### Calculated volume per atom and elastic constant C13 of crystals that contain aluminium

The volume per atom and elastic constant C13 in this table were calculated for 14 crystals that contain aluminium with PET-OMAD-S. The calculations were run in UPET 0.3.1.

```
crystal	volume per atom (Å³)	C13 (GPa)
Al4CuIr (R-3m)	16.25	76.00
AlB2SbP2 (I-4m2)	16.31	74.83
TiAlC2 (R-3m)	9.77	179.03
Al2BAs3 (P3m1)	19.81	44.10
AlIn3As2P2 (R3m)	25.44	35.88
AlNi (R-3m)	12.22	70.97
AlIn3N4 (P3m1)	14.23	94.86
Al3AsP2 (I-4m2)	21.24	59.86
AlInSe3 (R-3)	22.80	45.06
Ti2Al5W (P4/mmm)	15.38	84.75
Al2InP3 (I-4m2)	21.98	59.98
ZnAl2Pt (P-3m1)	17.49	61.38
InAlSb2 (I-42d)	31.67	36.35
Al2GaIn2As5 (R3m)	24.96	33.07
```

Crystals with a higher elastic constant C13 mostly have a smaller volume per atom. For Al4CuIr (elastic constant C13 76.00 GPa, volume per atom 16.25 Å³) and AlNi (elastic constant C13 70.97 GPa, volume per atom 12.22 Å³), the tendency fails: the higher elastic constant C13 belongs to Al4CuIr, yet its volume per atom is larger. Among the 6 crystals that contain indium, the volume per atom averages 23.51 Å³, while the others average 16.06 Å³.